Here we give the mean nearest-neighbour distance, formation energy and density of 13 crystals that contain gallium. The values come from PBEsol calculations in VASP 6.6.1.

| crystal | mean nearest-neighbour distance (Å) | formation energy (eV/atom) | density (g/cm³) |
|---|---|---|---|
| Ga2CS (P6_3/mmc) | 2.27 | 0.2613 | 5.9 |
| Mn2GaCo4Pb (R-3m) | 2.41 | 0.0142 | 10.4 |
| V2Ga2CoRe3 (R3m) | 2.54 | −0.1075 | 13.4 |
| AlGaIn2AsN3 (Amm2) | 2.06 | −0.1408 | 5.8 |
| GaIn2As3 (Cc) | 2.52 | −0.2268 | 5.5 |
| Ga4As3P (Pmm2) | 2.40 | −0.3298 | 5.0 |
| ScAlGaN3 (Imm2) | 2.07 | −1.1478 | 5.2 |
| Sc2AlGaN4 (Cm) | 2.11 | −1.3556 | 5.0 |
| Y5GaN6 (Amm2) | 2.20 | −1.4486 | 5.2 |
| Sc3GaN4 (Pmmm) | 2.19 | −1.5692 | 5.0 |
| AlGa6InO12 (P1) | 1.86 | −2.0255 | 5.8 |
| MgScGaO4 (Imma) | 2.01 | −2.7802 | 4.3 |
| Al2GaF9 (P-3m1) | 1.81 | −3.2513 | 3.3 |

As a rule, the formation energy is higher where the mean nearest-neighbour distance is larger. The rule does not always hold. AlGaIn2AsN3 and Y5GaN6 are a counterexample. With 2.20 Å against 2.06 Å, Y5GaN6 has the larger mean nearest-neighbour distance. But its formation energy is lower: −1.4486 eV/atom, against −0.1408 eV/atom for AlGaIn2AsN3. The mean nearest-neighbour distance is largest for V2Ga2CoRe3 (2.54 Å) and smallest for Al2GaF9 (1.81 Å).